## The formation energy and net spin moment per atom of crystals that contain cobalt

Calculations with Quantum ESPRESSO at the PBE level furnish the formation energy and net spin moment per atom of the 9 crystals that contain cobalt collected in the following table. It should be borne in mind that the mean atomic mass follows from the formula rather than from the calculations.

```
crystal            formation energy (eV/atom)  mean atomic mass (u)  net moment per atom (μB)
Fe2CoPt (R3m)                            0.01                 91.43                      1.90
Co21Pt2B6 (Fm-3m)                       -0.14                 58.37                      0.93
CoNi2Cu (R3m)                            0.04                 59.97                      0.70
Na2FeCoF6 (C2/m)                        -2.18                 27.47                      0.70
BaCo2As2O8 (R-3)                        -1.38                 41.00                      0.46
KCoO4 (I4_1/a)                          -0.71                 27.00                      0.33
CoRu5 (P-3m1)                            0.05                 94.05                      0.21
CoRu3Si4 (Pm)                           -0.53                 59.31                      0.07
RbKCo2F6 (Fm-3m)                        -2.15                 35.64                      0.00
```

The formation energy and the mean atomic mass broadly rise together: where the one is higher, the other is usually higher as well. Compare KCoO4 with RbKCo2F6: the formation energy is higher for KCoO4 (-0.71 eV/atom, against -2.15 eV/atom), whereas the mean atomic mass is lower (27.00 u, against 35.64 u). Of the crystals in the table, CoRu5 has the highest formation energy, at 0.05 eV/atom, and Na2FeCoF6 the lowest, at -2.18 eV/atom.

Whether each of these crystals can be prepared is not something these calculations can establish, and a number of them exist only in theory.